## Results for crystals of space group R-3m that contain chlorine: maximum zone-centre phonon frequency without LO shift, elastic constant C13 and elastic constant C11

For 19 crystals of space group R-3m that contain chlorine, the maximum zone-centre phonon frequency without LO shift, elastic constant C13 and elastic constant C11 were calculated with PET-OMat-S in UPET. The results are given below.

```
crystal       max. phonon at Γ, no LO shift (cm⁻¹)  C13 (GPa)  C11 (GPa)
YTaP2Cl2                                     354.9       48.6         93
Bi2SbCl                                      130.9       28.0         87
LaTaP2Cl2                                    373.7       47.7         82
Al2PCl                                       288.7       35.7         76
Ga2PCl                                       239.4       36.0         71
ScTaP2Cl2                                    322.4       39.0         67
Cd2AsCl                                      148.0       30.4         62
Li5BrCl4                                     384.5       13.5         59
Li4BrCl3                                     382.2       13.3         58
Sr10As5Br4Cl                                 180.2       14.7         55
Li4AsCl                                      445.5        3.6         54
NaAgCl2                                      181.1       24.5         47
CsLaCl4                                      234.4       14.0         34
Cd2SbCl                                      121.5       27.2         31
CsK3Cl4                                      176.0       11.0         24
Cd2BiCl                                       92.0       28.2         19
Rb2K2PCl                                     213.2        5.4         18
K3NaCuCl6                                    204.1        6.8         18
Cs2Rb2PCl                                    176.1        6.0         18
```

There is a positive tendency: where the elastic constant C13 is higher, the elastic constant C11 is usually higher. Cd2BiCl is an exception to this: its elastic constant C13 is higher than that of Li4BrCl3 (28.2 GPa against 13.3 GPa), yet its elastic constant C11 is lower (19 GPa against 58 GPa). Crystals that contain potassium, 3 in total, average 20 GPa in elastic constant C11, compared with 57 GPa for the remaining ones.